## How crystals that contain tungsten compare in band gaps

Using PBE as implemented in GPAW, we computed the band gaps of 8 crystals that contain tungsten, and the table shows them side by side. The atomic positions and cell shapes were taken from rev-vdW-DF2 relaxations done beforehand. The mean atomic mass is not a calculated result. It follows directly from the chemical formula.

```
crystal            band gap (eV)  mean atomic mass (u)
TaWTe4 (P-6m2)             0.000                 145.9
WMoTe4 (P-6m2)             0.738                 131.7
W2TeSe3 (P3m1)             0.851                 122.0
WPbTe2S2 (P3m1)            0.000                 118.4
NbWTe2Se2 (P-6m2)          0.000                 115.0
WMoSe4 (P-6m2)             0.883                  99.3
WMoS4 (P-6m2)              0.906                  68.0
TiWSeS3 (P3m1)             0.000                  67.8
```

Replacing one element, step by step, by the one below it in the same group lowers the band gap throughout: WMoS4 0.906 eV, WMoSe4 0.883 eV, WMoTe4 0.738 eV. As far as this table goes, mean atomic mass and band gap appear unrelated. A close match in mean atomic mass does not guarantee one in band gap. WMoS4 (68.0 u) and TiWSeS3 (67.8 u) show this, with band gaps of 0.906 eV and 0.000 eV.

These results say nothing about whether each crystal can be made. Some of them have so far existed only on paper.